This report covers 11 films with (100) faces. Their minimum direct gap and ionisation energy were obtained from r2SCAN calculations carried out in the unnamed plane-wave code and are given in the following table.

```
crystal	crystal structure	film	minimum direct gap (eV)	ionisation energy (eV)
Sr2MgSb2(100)	Cmc2_1	4.7 Å	0.8	3.8
LaZnPO(100)	P4/nmm	6.0 Å	1.1	3.9
Sr2TiO4(100)	I4/mmm	5.8 Å	2.5	4.0
Cu2GeSe2S(100)	Cmc2_1	11.5 Å	0.7	4.9
Ag3AsS4(100)	Pmn2_1	3.9 Å	1.8	5.7
Ag2HgGeSe4(100)	I-42m	5.9 Å	1.5	5.9
LiGeBO4(100)	I-4	6.8 Å	3.1	5.9
AlGa4P5(100)	Imm2	3.9 Å	2.3	5.9
TiWO5(100)	Pmn2_1	3.8 Å	3.1	7.2
ThHfSi2O8(100)	I-4m2	3.4 Å	4.3	7.3
KAlF4(100)	–	7 Å, F at the surface	7.5	9.5
```

Among all entries, the minimum direct gap is largest for KAlF4(100), with 7.5 eV, and smallest for Cu2GeSe2S(100), with 0.7 eV. The table shows a tendency for minimum direct gap and ionisation energy to increase together, though not without exceptions. Sr2TiO4(100) and Ag2HgGeSe4(100) form an exception: the larger minimum direct gap belongs to Sr2TiO4(100) (2.5 eV, compared with 1.5 eV), whereas its ionisation energy (4.0 eV) is lower than that of Ag2HgGeSe4(100) (5.9 eV).